Exercise: comparing Fermi velocity, density and lattice parameter a across crystals with the fcc structure

For this exercise, 13 crystals with the fcc structure were calculated with r2SCAN+rVV10 in VASP 6.6.1, and the table gives their Fermi velocity, density and lattice parameter a.

| crystal | mean Fermi velocity (×10⁵ m/s) | density (g/cm³) | a (Å) |
|---|---|---|---|
| Cu | 11.505 | 9.294 | 3.57 |
| Cr | 3.354 | 7.533 | 3.58 |
| Ru | 7.111 | 12.444 | 3.78 |
| Re | 7.647 | 21.035 | 3.89 |
| Pd | 2.972 | 11.941 | 3.90 |
| Mo | 5.488 | 10.069 | 3.99 |
| W | 4.842 | 19.099 | 4.00 |
| Ti | 3.524 | 4.615 | 4.10 |
| Ta | 5.899 | 16.184 | 4.20 |
| Sb | 14.346 | 7.537 | 4.75 |
| Pb | 14.797 | 11.269 | 4.96 |
| Bi | 13.063 | 11.234 | 4.98 |
| K | 8.580 | 0.867 | 6.69 |

Comparing the density and the lattice parameter a column, we find no clear trend between them.